### Calculated work function and maximum atomic spin moment for films with (111) faces

We calculated work function and maximum atomic spin moment for 8 films with (111) faces. The runs used LDA in GPAW 26.7.0. Results are in the table. The input structures had already been relaxed using PBEsol.

```
crystal       crystal structure                     film  work function (eV)  max. spin moment of an atom (μB)
Mo3S2O4(111)                  –    8 Å, S at the surface                 5.7                              1.36
Ni(111)                     fcc                   18.0 Å                 5.5                              0.69
Co(111)                     fcc                   18.0 Å                 5.4                              1.68
MnBe3(111)           Cu3Au type                    9.3 Å                 5.3                              0.26
Ni2Pd3(111)                   –  11 Å, Ni at the surface                 5.2                              0.88
Co2Pd3(111)                   –  11 Å, Co at the surface                 5.1                              1.98
FeCo3(111)           Cu3Au type                    4.0 Å                 3.9                              2.52
VCo2Si3(111)                  –   12 Å, V at the surface                 3.7                              0.00
```

Knowing the work function of a crystal in this table does not help predict its maximum atomic spin moment. The 4 crystals that contain cobalt have a mean maximum atomic spin moment of 1.54 μB. The others average 0.80 μB. FeCo3(111) has the largest maximum atomic spin moment in the table, at 2.52 μB. VCo2Si3(111) has the smallest, at 0.00 μB.